# Table of volume per atom, formation energy and density for crystals of space group P6/mmm

For 12 crystals of space group P6/mmm, volume per atom, formation energy and density were calculated with PET-MAD-S 1.6 using UPET and are tabulated below. Mean atomic masses follow from the formulas, not from the calculations.

```
crystal	mean atomic mass (u)	volume per atom (Å³)	formation energy (eV/atom)	density (g/cm³)
AlB2	16.20	8.4	-0.04	3.216
LiHgC12	25.12	12.3	-0.08	3.395
Al3Mo4	66.39	14.9	-0.13	7.382
RhPb	155.06	21.0	-0.15	12.243
Li2Pd	40.10	13.6	-0.35	4.880
BaSi2	64.50	25.0	-0.41	4.276
SrSn2	108.35	32.7	-0.48	5.506
Li2Pt	69.65	13.3	-0.56	8.671
NaAlPt3	127.04	17.1	-0.64	12.320
MgTiB4	19.24	8.9	-0.65	3.582
LaRu3Si2	83.05	16.7	-0.67	8.274
LaIr3B2	122.86	13.8	-0.71	14.795
```

- A larger volume per atom tends to go with a higher mean atomic mass, with some exceptions.
- BaSi2 is an exception: its volume per atom is larger than that of LaIr3B2 (25.0 Å³ against 13.8 Å³), yet its mean atomic mass is lower (64.50 u against 122.86 u).
- The mean volume per atom is 10.4 Å³ among the 3 crystals that contain boron and 18.5 Å³ among the others.